Calculated minimum optical phonon frequency, maximum zone-centre phonon frequency without LO shift and lattice parameter a for crystals with the wurtzite structure

Collected here are 18 crystals with the wurtzite structure together with their minimum optical phonon frequency, maximum zone-centre phonon frequency without LO shift and lattice parameter a, as calculated in SevenNet 0.13.0 with SevenNet-l3i5.

| crystal | min. optical phonon at Γ (cm⁻¹) | max. phonon at Γ, no LO shift (cm⁻¹) | a (Å) |
|---|---|---|---|
| BN | 429.4 | 1203.3 | 2.5543 |
| AlN | 237.3 | 729.1 | 3.1296 |
| SiC | 236.4 | 787.5 | 3.0931 |
| GaN | 138.9 | 653.1 | 3.2144 |
| ZnO | 91.2 | 511.6 | 3.2886 |
| InN | 85.5 | 553.6 | 3.5858 |
| InP | 69.7 | 332.0 | 4.2125 |
| GaAs | 63.8 | 217.6 | 4.0632 |
| CdO | 58.3 | 420.9 | 3.6851 |
| MoN | 47.6 | 643.7 | 2.9916 |
| GaSb | 42.7 | 175.6 | 4.3759 |
| CdS | 40.5 | 272.6 | 4.2022 |
| WN | 37.2 | 701.5 | 2.9222 |
| CdSe | 33.8 | 170.7 | 4.3915 |
| CuCl | 31.8 | 235.1 | 3.8109 |
| CdTe | 27.3 | 132.7 | 4.6833 |
| InSb | 25.5 | 156.4 | 4.6883 |
| HgTe | 20.9 | 126.2 | 4.7041 |

Among these crystals, BN has the smallest lattice parameter a, 2.5543 Å, and HgTe the largest, 4.7041 Å. Crystals with a larger lattice parameter a tend to have a lower maximum zone-centre phonon frequency without LO shift. AlN and MoN provide a counterexample. The lattice parameter a of AlN is larger (3.1296 Å against 2.9916 Å), but the maximum zone-centre phonon frequency without LO shift of AlN is higher (729.1 cm⁻¹ against 643.7 cm⁻¹). The comparison of SiC and WN gives one more exception, because SiC has the larger lattice parameter a (3.0931 Å against 2.9222 Å) and still a maximum zone-centre phonon frequency without LO shift that is higher, namely 787.5 cm⁻¹ for SiC compared with 701.5 cm⁻¹ for WN. Going down the group in the series CdO 3.6851 Å, CdS 4.2022 Å, CdSe 4.3915 Å, CdTe 4.6833 Å, the lattice parameter a increases steadily. If we separate the 6 crystals that contain nitrogen from the rest, their mean lattice parameter a is 3.0663 Å, compared with 4.0999 Å for the rest.